The following 7 crystals that contain cadmium were calculated with PBEsol+D3(BJ). The program was PySCF. The table shows their band gaps. The geometries were not relaxed with the same method. They had been relaxed with LDA in advance. The column for mean atomic mass is taken from the formula alone, not from the calculations. With PBEsol+D3(BJ), calculated band gaps tend to fall below measured values.

\begin{tabular}{lrrr}
\hline
crystal & structure & mean atomic mass (u) & band gap (eV) \\
\hline
CdS & zinc blende & 72 & 1.042 \\
CdTe & zinc blende & 120 & 0.711 \\
Cd4TeS3 & P-43m & 84 & 0.637 \\
Cd4Te3S & P-43m & 108 & 0.552 \\
Cd2TeS & P-4m2 & 96 & 0.445 \\
Cd6Hg2Te6SeS & R3m & 122 & 0.170 \\
Cd3HgTe3Se & R3m & 125 & 0.168 \\
\hline
\end{tabular}

The mean atomic mass and the band gap tend to move in opposite directions. Where the mean atomic mass is higher, the band gap is mostly smaller. Not every pair follows this. CdTe has a mean atomic mass of 120 u, and Cd2TeS one of 96 u. The band gap of CdTe is larger, however, at 0.711 eV compared with 0.445 eV. At the top of the range lies CdS, with a band gap of 1.042 eV. At the bottom lies Cd3HgTe3Se, with 0.168 eV. In mean atomic mass, CdTe and Cd6Hg2Te6SeS are nearly alike, at 120 u and 122 u. In band gap they differ clearly, at 0.711 eV and 0.170 eV.